### A survey of crystals of space group P4mm: computed elastic constant C13, elastic constant C33 and density

The table below collects the elastic constant C13, elastic constant C33 and density of 16 crystals of space group P4mm, all of which were calculated at the MACE-MPA-0 level with MACE.

| crystal | C13 (GPa) | C33 (GPa) | density (g/cm³) |
|---|---|---|---|
| Mn2AlGaIn2 | 40.5 | 133.7 | 6.694 |
| LaScCu2Te2O2 | 41.3 | 79.6 | 6.471 |
| Mn2AlGaSn2 | 45.1 | 138.8 | 6.889 |
| LiTiO3 | 62.9 | 222.4 | 2.857 |
| Mn2Al2GaGe | 66.9 | 229.3 | 5.671 |
| RhBiSO2 | 68.9 | 117.1 | 7.578 |
| Ni3Ag3Sb2 | 78.5 | 117.0 | 9.341 |
| Al2CuPt | 94.2 | 303.1 | 8.923 |
| Mn3Al5Cu3Hg | 101.0 | 99.5 | 6.957 |
| MoSiGe | 101.4 | 332.2 | 7.507 |
| CdCoNiGe | 105.2 | 176.5 | 9.128 |
| Cu2AgPt | 123.7 | 147.5 | 12.381 |
| Pt2SiGe | 125.4 | 368.2 | 13.320 |
| TaAlCoRu | 156.1 | 334.0 | 10.916 |
| ZnCo3PdPt3 | 176.3 | 277.1 | 14.109 |
| Al3NiPtIr | 196.1 | 224.1 | 10.883 |

Taken together, the entries show the elastic constant C13 growing with the density in most cases, so that a higher density mostly goes with a higher elastic constant C13. A counterexample is provided by Mn2AlGaIn2, whose density is higher than that of LiTiO3 (6.694 g/cm³ against 2.857 g/cm³) while its elastic constant C13 is lower (40.5 GPa against 62.9 GPa). A further exception is found in Ni3Ag3Sb2 and MoSiGe: Ni3Ag3Sb2 has the higher density (9.341 g/cm³ against 7.507 g/cm³), yet its elastic constant C13 of 78.5 GPa is lower than the 101.4 GPa of MoSiGe.